This table collects calculated minimum direct gaps for 12 crystals with the rock-salt structure. The calculations were carried out in PySCF 2.15.1 with HSE06. Prior to the calculations reported here, each structure was relaxed with r2SCAN. The mean atomic mass was not calculated but simply worked out from each formula.

| crystal | mean atomic mass (u) | minimum direct gap (eV) |
|---|---|---|
| RbI | 106.18 | 4.7 |
| BaS | 84.70 | 3.4 |
| CaTe | 83.84 | 3.6 |
| RbBr | 82.69 | 5.4 |
| GeSe | 75.80 | 0.2 |
| LiI | 66.92 | 5.2 |
| RbCl | 60.46 | 6.2 |
| CaSe | 59.52 | 4.1 |
| KBr | 59.50 | 5.5 |
| KCl | 37.27 | 6.5 |
| CaO | 28.04 | 5.7 |
| LiCl | 21.20 | 7.7 |

There is a general tendency for the minimum direct gap to be smaller where the mean atomic mass is higher. RbI and GeSe are a case where the tendency fails, since RbI has the higher mean atomic mass (106.18 u compared with 75.80 u) but a minimum direct gap that is larger (4.7 eV compared with 0.2 eV).